For 13 crystals of space group Immm, the table gives the minimum optical phonon frequency, formation energy and maximum zone-centre phonon frequency without LO shift. The calculations used MACE-MPA-0 as implemented in MACE.

```
crystal,min. optical phonon at Γ (cm⁻¹),formation energy (eV/atom),"max. phonon at Γ, no LO shift (cm⁻¹)"
HfSi2GeO8,88.63,-2.6546,901.20
Si2GeSnO8,138.42,-2.1970,873.58
Y2TaN3O,-161.47,-1.7664,797.07
Hf2GeO6,-221.39,-2.8030,640.81
Mg4ZnO5,124.13,-2.5566,564.21
ZrV2N3,-93.55,-1.1934,546.40
Hf2TeN2,28.59,-1.5073,542.62
Sc2InN3,130.93,-1.1994,529.75
GaIn2N3,-156.54,0.2012,502.85
In3Pd,46.81,-0.2493,171.19
Zn2PbSe3,-113.91,-0.4034,148.89
Zn2SnSe3,-82.81,-0.3945,141.85
BiSbTe3,10.05,-0.0818,130.38
```

At 901.20 cm⁻¹, the maximum zone-centre phonon frequency without LO shift of HfSi2GeO8 is the highest in the set. The maximum zone-centre phonon frequency without LO shift of BiSbTe3 is the lowest, at 130.38 cm⁻¹. In general, a higher formation energy goes with a lower maximum zone-centre phonon frequency without LO shift, with some exceptions. GaIn2N3 and Zn2SnSe3 go against this tendency. The formation energy of GaIn2N3 is higher (0.2012 eV/atom against -0.3945 eV/atom), yet its maximum zone-centre phonon frequency without LO shift is higher (502.85 cm⁻¹ against 141.85 cm⁻¹).

A negative entry in the phonon table marks an imaginary frequency. The corresponding structure is therefore not stable in the form shown.